Computed refractive index, minimum direct gap and mean nearest-neighbour distance of crystals of space group P3m1

This table lists the refractive index, minimum direct gap and mean nearest-neighbour distance of 11 crystals of space group P3m1. All values were calculated with PBEsol in Quantum ESPRESSO.

| crystal | long-wavelength refractive index | minimum direct gap (eV) | mean nearest-neighbour distance (Å) |
|---|---|---|---|
| GeC5 | 2.711 | 2.49 | 1.5914 |
| InSiCN | 2.700 | 1.55 | 1.8955 |
| GaAl3N4 | 2.203 | 3.28 | 1.9033 |
| YAl2N3 | 2.482 | 2.63 | 1.9484 |
| CsKSnF6 | 1.491 | 5.48 | 2.1937 |
| Zn2BeS3 | 2.414 | 2.74 | 2.2032 |
| ScCuS2 | 3.330 | 1.48 | 2.3211 |
| MgZn3S4 | 2.350 | 2.23 | 2.3303 |
| MgZn3Se4 | 2.585 | 1.42 | 2.4516 |
| NaLi5P2 | 2.630 | 1.61 | 2.5124 |
| YAgS2 | 2.730 | 2.06 | 2.5299 |

- The minimum direct gap and the refractive index mostly move in opposite directions here. Where the minimum direct gap is larger, the refractive index is usually lower.
- Take YAgS2 and MgZn3Se4. The minimum direct gap of YAgS2 is larger, 2.06 eV against 1.42 eV. But its refractive index is higher, 2.730 against 2.585.
- GeC5 and NaLi5P2 are another exception. GeC5 has the larger minimum direct gap (2.49 eV against 1.61 eV). Yet its refractive index is higher: 2.711 against 2.630.
- Of all crystals here, ScCuS2 has the highest refractive index: 3.330. CsKSnF6 has the lowest refractive index: 1.491.